The outward shift of the neighbours and maximum shift of a host atom of point defects in crystals that contain scandium

The outward shift of the neighbours and maximum shift of a host atom of 12 point defects in crystals that contain scandium were computed with SevenNet-0. SevenNet 0.13.0 was used for all runs, and the table shows the results.

| crystal | crystal structure | defect | mean outward shift of neighbours (Å) | max. shift of a host atom (Å) |
|---|---|---|---|---|
| YScSi2O7 | C2 | O vacancy (site 2 of 4), cell of 32 atoms | -0.26 | 0.27 |
| ScInCu2O4 | P-3m1 | In-on-Cu antisite, cell of 32 atoms | 0.05 | 0.12 |
| YSc2Al3N6 | C2/m | Y-on-Sc antisite, cell of 36 atoms | 0.07 | 0.20 |
| ScIn3O6 | R3 | In vacancy (site 3 of 3), cell of 29 atoms | 0.23 | 0.27 |
| ScAl3C3 | P6_3/mmc | Al vacancy (3-fold site), cell of 41 atoms | 0.07 | 0.11 |
| NaScNCl | R3m | Sc-on-Na antisite, cell of 52 atoms | -0.16 | 0.19 |
| Sc2GaInO6 | R3 | O vacancy (site 2 of 2), cell of 39 atoms | 0.01 | 0.42 |
| ScAl2InO6 | R3 | In vacancy, cell of 39 atoms | 0.14 | 0.19 |
| Y3Sc2GaN6 | P3m1 | Ga-on-Sc antisite (site 1 of 2), cell of 36 atoms | -0.04 | 0.13 |
| ScAl2Ga3N6 | Cm | N vacancy (site 1 of 6), cell of 35 atoms | 0.07 | 0.40 |
| Sc2AlInO6 | R3 | Al-on-In antisite, cell of 40 atoms | -0.18 | 0.26 |
| Y2ScInN4 | R3m | Y vacancy (site 1 of 2), cell of 31 atoms | 0.15 | 0.16 |

The largest outward shift of the neighbours belongs to the In vacancy in ScIn3O6, at 0.23 Å. The smallest belongs to the O vacancy in YScSi2O7, at -0.26 Å. Here the maximum shift of a host atom and the outward shift of the neighbours seem unrelated. Neither tracks the other in a clear way.